## Computed maximum atomic spin moment, density of states near the Fermi level and degree of spin polarisation near the Fermi level of crystals that contain ruthenium

For 9 crystals that contain ruthenium, the following table gives the maximum atomic spin moment, density of states near the Fermi level and degree of spin polarisation near the Fermi level. These values come from calculations with r2SCAN, carried out in GPAW 26.7.0. The column for mean atomic mass stands apart from the rest, because it is determined by the formula rather than obtained from the calculations.

\begin{tabular}{lrrrr}
\hline
crystal & max. spin moment of an atom (μB) & DOS within 0.2 eV of the Fermi level (states/eV per atom) & degree of spin polarisation (\%) & mean atomic mass (u) \\
\hline
AlRuBi2O6 (R-3) & 0.75 & 0.417 & 99.9 & 64.20 \\
Ba2TaRuO6 (P4/mmm) & 0.82 & 0.205 & 79.2 & 65.27 \\
KLaRu2O6 (I-42m) & 1.42 & 0.271 & 92.0 & 47.61 \\
KLaRu2O6 (Imm2) & 1.43 & 0.249 & 99.3 & 47.61 \\
SrRuO3 (Imma) & 1.45 & 0.244 & 99.0 & 47.34 \\
V2IrRuO6 (R3) & 1.66 & 0.503 & 100.0 & 49.12 \\
CoRu (NiAs type) & 1.86 & 1.158 & 7.7 & 80.00 \\
CoRu (CsCl type) & 2.31 & 0.738 & 47.4 & 80.00 \\
FeRu (CsCl type) & 3.15 & 1.068 & 72.7 & 78.46 \\
\hline
\end{tabular}

Of all the crystals in the table, V2IrRuO6 has the highest degree of spin polarisation near the Fermi level, at 100.0 %, whereas CoRu (NiAs type) has the lowest degree of spin polarisation near the Fermi level, at 7.7 %. The table suggests that the mean atomic mass runs against the degree of spin polarisation near the Fermi level, so that a higher degree of spin polarisation near the Fermi level generally goes along with a lower mean atomic mass. V2IrRuO6 and SrRuO3 run against this tendency. V2IrRuO6 has the higher degree of spin polarisation near the Fermi level (100.0 % against 99.0 %), while its mean atomic mass of 49.12 u is higher than the 47.34 u of SrRuO3. A mean degree of spin polarisation near the Fermi level of 94.9 % is found for the 6 crystals that contain oxygen, against 42.6 % for all the rest.